# Calculated effective hole mass and band gap for crystals of three elements

In this example, ABINIT and WC were used to calculate the effective hole mass and band gap for 7 crystals of three elements, and the results are collected in the table below. The structures used here were relaxed beforehand with a different method, PBE. Unlike the other columns, the mean atomic mass comes from the formula alone, not from the calculations. A general point about WC: its band gaps are usually smaller than those found in measurements.

| crystal | structure | hole mass (mₑ) | band gap (eV) | mean atomic mass (u) |
|---|---|---|---|---|
| GeSnO4 | P-42_1m | 1.49 | 0.6 | 42.6 |
| TiSiO4 | Cmmm | 1.86 | 1.1 | 23.3 |
| HfSnO4 | P-42_1m | 1.77 | 2.3 | 60.2 |
| CaTiO3 | Amm2 | 1.32 | 2.3 | 27.2 |
| ZrSO | half-Heusler | 0.57 | 1.1 | 46.4 |
| CeSO | half-Heusler | 1.25 | 1.1 | 62.7 |
| TiSi2O6 | C2 | 2.68 | 4.2 | 22.2 |

Looking down the column, TiSi2O6 has the largest effective hole mass in the table (2.68 mₑ), while ZrSO has the smallest (0.57 mₑ). One trend stands out: when the mean atomic mass is higher, the effective hole mass is in most cases smaller. Exceptions do occur, such as HfSnO4 compared with CaTiO3. With 60.2 u against 27.2 u, HfSnO4 has the higher mean atomic mass, but its effective hole mass (1.77 mₑ) is larger than that of CaTiO3 (1.32 mₑ). Here is another way to group the data. Taking only the 3 crystals that contain titanium, the mean effective hole mass is 1.95 mₑ. All the others give 1.27 mₑ.